The calculated effective electron mass, shear modulus and bulk modulus of a set of crystals that contain lead

The table brings together 13 crystals that contain lead and their effective electron mass, shear modulus and bulk modulus, every figure the result of a calculation with GFN1-xTB, run in tblite.

<table>
<tr><th>crystal</th><th>structure</th><th>electron mass (mₑ)</th><th>shear modulus (GPa)</th><th>bulk modulus (GPa)</th></tr>
<tr><td>Si3PbC4</td><td>Cm</td><td>0.590</td><td>106.0</td><td>175.27</td></tr>
<tr><td>HfSi4PbN8</td><td>R3m</td><td>0.481</td><td>89.9</td><td>165.96</td></tr>
<tr><td>Si2PbN4</td><td>Imma</td><td>0.271</td><td>129.4</td><td>183.08</td></tr>
<tr><td>Si5PbC6</td><td>Cm</td><td>0.404</td><td>117.4</td><td>185.66</td></tr>
<tr><td>Si3PbC4</td><td>P-43m</td><td>0.547</td><td>111.0</td><td>180.31</td></tr>
<tr><td>Si5PbN8</td><td>F-43m</td><td>0.373</td><td>136.7</td><td>200.73</td></tr>
<tr><td>Si2PbN4</td><td>R3m</td><td>0.294</td><td>113.5</td><td>158.09</td></tr>
<tr><td>HfSi4PbN8</td><td>P1</td><td>1.157</td><td>49.1</td><td>151.55</td></tr>
<tr><td>Si9Ge2PbC12</td><td>P3m1</td><td>0.478</td><td>123.5</td><td>190.83</td></tr>
<tr><td>Si2PbN4</td><td>Cc</td><td>0.480</td><td>63.8</td><td>145.39</td></tr>
<tr><td>Si5PbN8</td><td>R-3m</td><td>0.294</td><td>157.1</td><td>209.67</td></tr>
<tr><td>Si2PbN4</td><td>Pm</td><td>1.008</td><td>56.9</td><td>122.93</td></tr>
<tr><td>Si4PbC5</td><td>Cm</td><td>0.390</td><td>117.0</td><td>183.03</td></tr>
</table>

No crystal in the table has an effective electron mass above that of HfSi4PbN8 (P1), which comes to 1.157 mₑ, and none falls below that of Si2PbN4 (Imma), at 0.271 mₑ. On the whole, crystals with a larger effective electron mass have a lower shear modulus, though the rule is not strict. The trend is not without exceptions. The effective electron mass of Si9Ge2PbC12 is larger than that of Si2PbN4 (R3m), 0.478 mₑ compared with 0.294 mₑ, but the shear modulus of Si9Ge2PbC12 is higher: 123.5 GPa against 113.5 GPa. Although Si9Ge2PbC12 and Si2PbN4 (Cc) barely differ in effective electron mass (0.478 mₑ and 0.480 mₑ), their shear modulus is clearly different (123.5 GPa and 63.8 GPa).